**Calculated work function and mean nearest-neighbour distance of films that contain iron**

This table gives 12 films that contain iron and their work function and mean nearest-neighbour distance. All values come from PBE calculations run in Quantum ESPRESSO.

| crystal | crystal structure | film | work function (eV) | mean nearest-neighbour distance (Å) |
|---|---|---|---|---|
| MnFeTe2(11-20) | P-3m1 | 4.1 Å | 4.9 | 2.6790 |
| Fe4Ni(010) | Fmmm | 6.0 Å | 4.8 | 2.4504 |
| FeB(001) | Pnma | 6.0 Å | 4.7 | 1.8948 |
| FeCoB(010) | Ima2 | 7.6 Å | 3.8 | 2.0315 |
| Fe3Pt(111) | Cu3Au type | 6.5 Å | 4.8 | 2.6265 |
| MnFeCo2(010) | Immm | 4.1 Å | 4.8 | 2.3893 |
| FePd(11-20) | R-3m | 6.8 Å | 4.4 | 2.5807 |
| MnFeCoPt(110) | P4mm | 4.1 Å | 4.7 | 2.4479 |
| Fe3Co2Pd(100) | Cmmm | 8.0 Å | 4.7 | 2.4722 |
| FeCoPt2(110) | Pmmm | 6.6 Å | 5.1 | 2.6016 |
| Ti2FeS4(001) | C2/m | 5.3 Å | 4.4 | 2.3852 |
| FePd3(100) | Pmmn | 4.4 Å | 5.0 | 2.5899 |

The work function and the mean nearest-neighbour distance tend to rise together. A larger work function usually goes with a larger mean nearest-neighbour distance. MnFeCo2(010) and FePd(11-20) are an exception. MnFeCo2(010) has the larger work function (4.8 eV against 4.4 eV). Yet its mean nearest-neighbour distance is smaller, at 2.3893 Å against 2.5807 Å. The comparison of FeB(001) with Ti2FeS4(001) also runs against the tendency. The work function of FeB(001) is 4.7 eV, and that of Ti2FeS4(001) is 4.4 eV. The mean nearest-neighbour distance of FeB(001), however, is smaller, at 1.8948 Å compared with 2.3852 Å. Of the crystals in the table, MnFeTe2(11-20) has the largest mean nearest-neighbour distance, at 2.6790 Å. FeB(001) has the smallest, at 1.8948 Å.